Calculations with PBEsol in VASP 6.6.1 yield the substitution energy, distance to the site's neighbours and change in volume per atom for 8 point defects in crystals that contain antimony. These values make up the table.

\begin{tabular}{lrrrrr}
\hline
crystal & crystal structure & defect & substitution energy (eV) & mean distance to neighbours (Å) & change in volume (\%) \\
\hline
Cu3SbS4 & I-42m & W-doped, cell of 32 atoms & -0.5 & 2.25 & -1.54 \\
CaLiSb & P4/nmm & Se-doped, +1\% biaxial strain in the (001) plane, cell of 24 atoms & -0.4 & 3.05 & -1.12 \\
Ga6Sb5As & Pmm2 & In-doped, cell of 24 atoms & 0.2 & 2.78 & 1.71 \\
La5Sb3 & P6\_3/mcm & Bi-doped, cell of 32 atoms & 0.4 & 3.39 & 0.38 \\
AlGa2In2Sb5 & Imm2 & Cd-doped, cell of 30 atoms & 0.5 & 2.77 & 0.63 \\
Ga3SbAsP & P3m1 & Bi-doped, cell of 24 atoms & 0.6 & 2.64 & 0.88 \\
AlBSb2 & P3m1 & Te-doped, cell of 36 atoms & 0.8 & 2.57 & 0.90 \\
Na2Mg2SbAs & Pmma & Ge-doped, cell of 24 atoms & 1.4 & 3.00 & -1.94 \\
\hline
\end{tabular}

Within this set, knowing the change in volume per atom of a crystal says little about its substitution energy. The substitution energy ranges from -0.5 eV for W-doped Cu3SbS4 to 1.4 eV for Ge-doped Na2Mg2SbAs.